Calculations with PBEsol in the unnamed plane-wave code supplied the net spin moment per atom and ionisation energy shown here for 9 films with (100) faces.

| crystal | crystal structure | film | net moment per atom (μB) | ionisation energy (eV) |
|---|---|---|---|---|
| V2CuO6(100) | P-1 | 13.8 Å | 0.111 | 6.72 |
| Li2VAlO4(100) | – | 10 Å, V at the surface | 0.250 | 2.50 |
| BaY2NiO5(100) | Immm | 3.7 Å | 0.222 | 3.56 |
| Sr2Fe2Se2OF2(100) | I4/mmm | 4.0 Å | 0.881 | 4.29 |
| TiCrO4(100) | Pmn2_1 | 8.7 Å | 0.333 | 5.33 |
| Sr2HfRuO6(100) | I4/m | 5.6 Å | 0.200 | 4.03 |
| NbVO4(100) | Imm2 | 3.9 Å | 0.333 | 3.98 |
| GdGa2InO6(100) | – | 13 Å, Gd at the surface | 0.700 | 5.89 |
| TaCrO4(100) | Pmn2_1 | 7.6 Å | 0.500 | 5.28 |

Between net spin moment per atom and ionisation energy, the table shows no evident link. Among all entries, Sr2Fe2Se2OF2(100) shows the largest net spin moment per atom (0.881 μB) and V2CuO6(100) the smallest (0.111 μB). The 3 crystals that contain vanadium have a mean net spin moment per atom of 0.231 μB, the others one of 0.473 μB.